This section reports calculated density of states near the Fermi level, net spin moment per atom and degree of spin polarisation near the Fermi level for 10 crystals of three elements. All values come from PBEsol calculations carried out in VASP.

```
crystal           DOS within 0.2 eV of the Fermi level (states/eV per atom)  net moment per atom (μB)  degree of spin polarisation (%)
Mn3NCl3 (Pm-3m)                                                       0.342                      1.99                                1
TaCrN2 (P3m1)                                                         0.471                      0.32                                7
Sr3Ni2O5 (Immm)                                                       0.544                      0.08                               57
Zn2CrFe (P4/mmm)                                                      0.788                      1.26                               32
Mn3Ga2Fe3 (C2/m)                                                      0.927                      1.26                                1
Co3NiPt (P3m1)                                                        0.928                      1.26                               67
FeCo2Pd (Pmm2)                                                        0.940                      1.58                               69
MnCoRu2 (P3m1)                                                        1.190                      0.12                                7
CoNi2Pt (Pmm2)                                                        1.341                      0.86                               71
InCo2Ni (Cmmm)                                                        1.565                      0.69                               75
```

At 1.99 μB, the net spin moment per atom of Mn3NCl3 exceeds that of every other entry, and at 0.08 μB, the net spin moment per atom of Sr3Ni2O5 is below all the rest. Within this set, knowing the density of states near the Fermi level of a crystal says little about its net spin moment per atom. Splitting the table, the 3 entries that contain iron average 1.37 μB in net spin moment per atom, compared with 0.76 μB for the others.